For this exercise we take 6 crystals of space group F-43m and tabulate their band gaps, values that were calculated with PBE+D3(BJ) using GPAW 26.7.0. The crystal structures used here had been relaxed beforehand with another method, PBE. The mean atomic mass is fixed by the formula, so it is not among the calculated results.

```
crystal,mean atomic mass (u),band gap (eV)
CaHg5,173.8,0.0
CaGa5,64.8,0.0
GaAlAs2,61.6,0.7
CsClO4,38.7,5.4
GaAlN2,31.2,2.6
ZnAl4CdO8,29.6,3.1
```

The band gap and the mean atomic mass tend to move in opposite directions: where the band gap is larger, the mean atomic mass is usually lower. One exception is CsClO4 compared with GaAlN2. Its band gap of 5.4 eV exceeds the 2.6 eV of GaAlN2, while its mean atomic mass of 38.7 u is higher than the 31.2 u of GaAlN2.

The band gaps here were calculated with PBE+D3(BJ), which usually gives values smaller than measured ones.